This section reports density, Young's modulus and volume per atom of 13 crystals of three elements, computed with PET-OMAD-S+D3(BJ) in UPET.

```
crystal                   density (g/cm³)  Young's modulus (GPa)  volume per atom (Å³)
Si5SnC6 (P3m1)                        4.2                  356.2                  11.0
KTaO3 (cubic perovskite)              7.1                  309.5                  12.5
ZrSi7C8 (Pm)                          3.7                  303.3                  10.8
ScGa5N6 (P3m1)                        5.7                  201.6                  11.6
MgGeN2 (I-42d)                        4.5                  196.8                  11.5
Be2TeS (P-4m2)                        4.2                  131.0                  17.4
WMo3S8 (Pmm2)                         6.2                  128.1                  16.3
Hf3Si3N8 (P-6)                        6.6                  117.4                  13.1
Al5InP6 (P3m1)                        2.9                  102.7                  20.7
Al2AsP (R3m)                          3.2                   99.2                  21.1
In2AsP (P3m1)                         5.4                   71.0                  26.0
Sb2Te2S (R3m)                         6.5                   52.8                  27.0
Cd6SeS5 (P-4m2)                       5.2                   41.0                  24.5
```

In this table the Young's modulus is highest for Si5SnC6 and lowest for Cd6SeS5, with values of 356.2 GPa and 41.0 GPa. The Young's modulus and the volume per atom broadly move in opposite directions: a higher Young's modulus usually comes with a smaller volume per atom.

A counterexample is KTaO3 against MgGeN2: its Young's modulus is higher (309.5 GPa against 196.8 GPa), but its volume per atom of 12.5 Å³ is larger than the 11.5 Å³ of MgGeN2. Splitting the table by whether the crystals contain silicon gives mean Young's moduli of 259.0 GPa for those 3 crystals and 133.4 GPa for the others.